### Crystals that contain palladium, calculated shear modulus and Poisson's ratio

Listed below are 18 crystals that contain palladium with their shear modulus and Poisson's ratio, as computed with MACE-MPA-0 in MACE 0.3.16.

| crystal | shear modulus (GPa) | Poisson's ratio |
|---|---|---|
| FePdPt2 (P4/mmm) | 92.4 | 0.32 |
| Co3Pd3PtW (P-4m2) | 83.4 | 0.32 |
| MnFe2Ni5Pd4 (Pmm2) | 81.2 | 0.30 |
| Fe2PdPt (P4/mmm) | 78.5 | 0.31 |
| Co3Pd2 (C2/m) | 78.3 | 0.31 |
| Ni5Pd2 (Immm) | 77.7 | 0.32 |
| Fe4NiPd2Pt (C2/m) | 74.3 | 0.31 |
| CrNiPdPt (P2/m) | 74.1 | 0.31 |
| MnNiPdPt (P2/m) | 70.9 | 0.32 |
| CoPdSi2 (Pmc2_1) | 70.7 | 0.31 |
| Co2NiPdGe4 (Pm) | 58.6 | 0.31 |
| NiPd7B4 (Cm) | 48.9 | 0.37 |
| Zn2PdPtO4 (R-3m) | 42.9 | 0.34 |
| Co2PdRuSi8 (P2/m) | 35.6 | 0.40 |
| NiPdGe (P-62m) | 28.4 | 0.41 |
| Th2Pd (I4/mcm) | 25.8 | 0.36 |
| AgPd2Sn (Heusler) | 19.2 | 0.42 |
| Al2Cd3HgPd2 (Pm) | 18.7 | 0.35 |

FePdPt2 has the highest shear modulus in the table, 92.4 GPa. The lowest value, 18.7 GPa, belongs to Al2Cd3HgPd2. Where the shear modulus is higher, the Poisson's ratio is mostly lower. Although FePdPt2 has a higher shear modulus than Fe4NiPd2Pt (92.4 GPa and 74.3 GPa), its Poisson's ratio of 0.32 is higher than the 0.31 of Fe4NiPd2Pt. Co3Pd3PtW and CrNiPdPt also run counter to the tendency. Although Co3Pd3PtW has the higher shear modulus, at 83.4 GPa compared with 74.1 GPa, its Poisson's ratio of 0.32 is higher than the 0.31 of CrNiPdPt. The 4 crystals in the table that contain iron differ in mean shear modulus from the others: 81.6 GPa compared with 52.4 GPa.